Work function, surface energy and mean nearest-neighbour distance across films with (110) faces

The table below lists work function, surface energy and mean nearest-neighbour distance for 9 films with (110) faces. All values are calculated, using PBEsol in the unnamed code.

```
crystal        crystal structure    film  work function (eV)  surface energy (J/m²)  mean nearest-neighbour distance (Å)
In(110)                      bcc  13.2 Å                 3.9                    0.5                               3.1806
ZrTi2N2O(110)               I4mm   4.4 Å                 2.6                    1.3                               2.0971
InN(110)               rock salt  11.5 Å                 4.5                    1.7                               2.2679
Ti(110)                      fcc  11.5 Å                 3.4                    2.1                               2.7837
NbO(110)                   Pm-3m  10.9 Å                 3.3                    2.4                               2.0586
GeN2(110)                   Pa-3   9.9 Å                 5.0                    2.5                               1.5834
ZrN(110)               rock salt   4.8 Å                 3.2                    3.0                               2.2085
TiN(110)               rock salt   5.9 Å                 3.3                    3.1                               1.9966
W3Mo2(110)                I4/mmm   6.7 Å                 4.9                    3.5                               2.6583
```

- GeN2(110) has the largest work function, at 5.0 eV. ZrTi2N2O(110) has the smallest, at 2.6 eV.
- I see no clear link between work function and surface energy in this table.
- Group the crystals by whether they contain titanium. The 3 that do have a mean work function of 3.1 eV. The others come to 4.1 eV.